This table gives the mean nearest-neighbour distance and surface energy for 9 films that contain silicon. The values come from calculations with PBEsol, done in SIESTA 5.4.2.

| crystal | crystal structure | film | mean nearest-neighbour distance (Å) | surface energy (J/m²) |
|---|---|---|---|---|
| SiC(10-10) | NiAs type | 12.4 Å | 2.008 | 3.46 |
| PtSi(010) | Pnma | 3.6 Å | 2.443 | 1.55 |
| TiSi(010) | Pnma | 7.3 Å | 2.443 | 2.26 |
| TiVSi4(010) | Amm2 | 7.0 Å | 2.452 | 2.09 |
| Pt2SiSn(100) | Pmn2_1 | 5.4 Å | 2.466 | 1.51 |
| TiSi2(001) | Cmcm | 5.4 Å | 2.493 | 2.02 |
| TiPtSi2(100) | Pmn2_1 | 8.0 Å | 2.501 | 1.40 |
| SrZn2Si2(010) | Imm2 | 4.4 Å | 2.601 | 1.04 |
| BaSi2(11-20) | CdI2 type | 6.1 Å | 2.755 | 0.72 |

In most cases, a larger mean nearest-neighbour distance goes with a lower surface energy. TiVSi4(010) does not fit the pattern when set beside PtSi(010). Its mean nearest-neighbour distance is larger (2.452 Å against 2.443 Å). Its surface energy is higher (2.09 J/m² against 1.55 J/m²).